Below are 10 crystals of the WC type. The lattice parameter c, elastic constant C13 and Debye temperature shown for them are PBE results from VASP.

\begin{tabular}{lrrr}
\hline
crystal & c (Å) & C13 (GPa) & elastic Debye temperature (K) \\
\hline
MoC & 2.8270 & 163.16 & 804 \\
TaN & 2.8999 & 144.81 & 597 \\
NbN & 2.8810 & 132.32 & 763 \\
NiPd & 4.2255 & 130.12 & 314 \\
VN & 2.6482 & 126.99 & 1028 \\
CdPd & 4.4681 & 92.33 & 220 \\
CdAu & 4.5934 & 88.41 & 142 \\
HfMn & 4.4421 & 60.72 & 209 \\
ZnCd & 5.2482 & 43.55 & 146 \\
MgCd & 4.7806 & 30.91 & 201 \\
\hline
\end{tabular}

Now compare the elastic constant C13 with the lattice parameter c. Crystals whose elastic constant C13 is higher mostly have a smaller lattice parameter c. This is a tendency, not a strict rule. Compare TaN with VN. The elastic constant C13 is 144.81 GPa for TaN and 126.99 GPa for VN. The lattice parameter c is 2.8999 Å for TaN and 2.6482 Å for VN. So here the trend breaks, since the lattice parameter c of TaN is larger. Look at the 4 crystals that contain cadmium. On average their elastic constant C13 is 63.80 GPa. For the rest it is 126.35 GPa. Compare NbN and NiPd. Their elastic constant C13 is nearly the same, 132.32 GPa and 130.12 GPa. Their lattice parameter c is clearly different, 2.8810 Å and 4.2255 Å. MoC has the highest elastic constant C13 here, 163.16 GPa. MgCd has the lowest, 30.91 GPa.